### Screening of crystals of space group P-4m2 by minimum direct gaps

Using VASP with r2SCAN, we computed the minimum direct gaps for a set of 11 crystals of space group P-4m2, listed in the table that follows. We took structures that had already been relaxed with PBEsol. Mean atomic masses are included for reference. They come from the formulas, not from the calculations.

| crystal | mean atomic mass (u) | minimum direct gap (eV) |
|---|---|---|
| TiGeO4 | 30.7 | 2.6 |
| ScZnAlC2 | 32.3 | 0.9 |
| Zr3TiO8 | 37.5 | 2.7 |
| HfTi3O8 | 37.5 | 2.7 |
| AlBAs2 | 46.9 | 1.0 |
| ZnCdO2 | 52.4 | 0.4 |
| GaInN2 | 53.1 | 0.7 |
| ZrHfO4 | 55.6 | 4.9 |
| GaInP2 | 61.6 | 1.4 |
| GaInAs2 | 83.6 | 0.3 |
| Zn2TeSe | 84.3 | 1.5 |

We see no clear connection between the minimum direct gap and the mean atomic mass across these crystals. No steady group trend appears in GaInN2 0.7 eV, GaInP2 1.4 eV, GaInAs2 0.3 eV. The minimum direct gap goes up at some steps and down at others.